Calculations with VASP at the r2SCAN+rVV10 level have now been completed for 13 crystals that contain indium, and the table gives their band gaps. As input, the calculations used structures previously relaxed with PBE. As for the mean atomic mass, it is given by the formula rather than computed.

| crystal | mean atomic mass (u) | band gap (eV) |
|---|---|---|
| Ca2InAuO4 (P4/mmm) | 57.0 | 0.000 |
| In8As3P5 (Pm) | 81.1 | 0.475 |
| In2AsP (Pmn2_1) | 83.9 | 0.308 |
| In2Ag3Au3Sn (P3m1) | 140.3 | 0.000 |
| Ga3InAs4 (P-43m) | 78.0 | 0.213 |
| Al2GaInN4 (Ama2) | 36.8 | 2.263 |
| Al3InP4 (Amm2) | 40.0 | 1.680 |
| AlGaInN3 (P3m1) | 42.3 | 0.868 |
| AlGaIn2O6 (R3) | 42.2 | 2.445 |
| Sc3InN4 (Pm-3m) | 38.2 | 0.846 |
| InNiAg (P6_3/mmc) | 93.8 | 0.000 |
| In4CdAs4S (R3m) | 90.3 | 0.000 |
| In2O3 (P6/mmm) | 55.5 | 0.786 |

- The mean atomic mass of AlGaInN3 (42.3 u) is close to that of AlGaIn2O6 (42.2 u), but the band gap is not: 0.868 eV compared with 2.445 eV.
- Looking across the table, band gap tends to fall as mean atomic mass rises, although the trend is not strict.
- For In2AsP and Ca2InAuO4, things go the other way: In2AsP leads in mean atomic mass with 83.9 u against 57.0 u, but its band gap is larger, at 0.308 eV compared with 0.000 eV.
- Another exception concerns AlGaIn2O6 and Sc3InN4. With 42.2 u against 38.2 u, AlGaIn2O6 has the higher mean atomic mass of the two, but its band gap (2.445 eV) is larger than that of Sc3InN4 (0.846 eV).